For 6 crystals of space group Cmme that contain silicon, the lattice parameter b, Young's modulus and Poisson's ratio given here were computed at the PET-OMAD-S level using UPET 0.3.1.

| crystal | b (Å) | Young's modulus (GPa) | Poisson's ratio |
|---|---|---|---|
| ZrMoSi4 | 8.10 | 205.99 | 0.2754 |
| TiWSi4 | 7.91 | 247.17 | 0.2573 |
| HfMoSi4 | 8.10 | 235.91 | 0.2538 |
| NbWSi4 | 7.96 | 326.17 | 0.2062 |
| NbMoSi4 | 7.96 | 313.85 | 0.2061 |
| WMoSi4 | 7.82 | 388.74 | 0.1893 |

Taken as a whole, the entries with a larger lattice parameter b show a lower Young's modulus in most cases. One departure concerns NbWSi4 and TiWSi4. The lattice parameter b is 7.96 Å for NbWSi4 and 7.91 Å for TiWSi4, while the Young's modulus is 326.17 GPa and 247.17 GPa respectively, so the Young's modulus of NbWSi4 is higher despite the larger lattice parameter b.